# Computed density and volume per atom for crystals of three elements

The table holds 16 crystals of three elements. It lists their density and volume per atom. GPAW was used to compute these with PBEsol.

```
crystal    structure  density (g/cm³)  volume per atom (Å³)
ZnIn2Te4      spinel            6.252                  30.6
Rb3Ag3As2       R-3m            5.221                  29.0
La2In8Co      P4/mmm            7.949                  23.8
LiGaSe2        P-4m2            4.234                  23.0
BaAl2Ga2        Imm2            4.892                  22.5
OsSbSe        P2_1/c           10.979                  19.7
YAlPt          P-62m            8.932                  19.3
BeSiAs2          R3m            4.113                  18.9
NaTa2O6        Fd-3m            5.579                  15.9
Hf3Co2Ge3       Cmcm           11.566                  15.6
CuPtS2        P4/mmm            9.012                  14.9
Al10CoW          R-3            4.775                  14.9
YNbC2           R-3m            6.658                  12.8
Y2Sc3N5         C2/m            5.129                  12.4
Ni3PtSi4      P4/mmm            8.464                  11.9
Si2GeN4       P2_1/m            3.916                  11.2
```

- Of all crystals here, ZnIn2Te4 has the largest volume per atom. Its value is 30.6 Å³. The smallest volume per atom is that of Si2GeN4, at 11.2 Å³.
- In this table, the volume per atom and the density show no clear relation.
- Density is the mean atomic mass divided by the volume per atom. With the mass in u and the volume in Å³, multiplying by 1.6605 gives g/cm³.
- The 3 crystals that contain silicon have a mean volume per atom of 14.0 Å³. The remaining crystals average 19.6 Å³.
- The volume per atom hardly differs between NaTa2O6 and Hf3Co2Ge3. It is 15.9 Å³ and 15.6 Å³. The density is clearly different, at 5.579 g/cm³ and 11.566 g/cm³.